This table lists the mean nearest-neighbour distance and electronic permittivity of 16 crystals of space group Immm that contain oxygen, calculated with PBEsol in VASP 6.6.1.

| crystal | mean nearest-neighbour distance (Å) | electronic relative permittivity |
|---|---|---|
| CsO | 2.20 | 3.289 |
| Si3GeO8 | 1.78 | 3.661 |
| Si3SnO8 | 1.79 | 3.732 |
| SiGe3O8 | 1.83 | 4.120 |
| K2PdO2 | 2.26 | 4.288 |
| SiSn3O8 | 1.90 | 4.364 |
| HfSiGe2O8 | 1.85 | 4.378 |
| TiSi3O8 | 1.79 | 4.583 |
| Hf3GeO8 | 1.97 | 4.752 |
| TiSn3O8 | 2.00 | 5.160 |
| TiGe3O8 | 1.89 | 5.232 |
| Li2TiO3 | 1.97 | 5.452 |
| Zr3TiO8 | 2.02 | 5.764 |
| Ti2GeSnO8 | 1.93 | 5.879 |
| Ti3SnO8 | 1.96 | 6.818 |
| Ti3SiO8 | 1.85 | 6.994 |

Values of the mean nearest-neighbour distance lie between 1.78 Å, for Si3GeO8, and 2.26 Å, for K2PdO2. No systematic connection between the mean nearest-neighbour distance and the electronic permittivity is apparent in these data.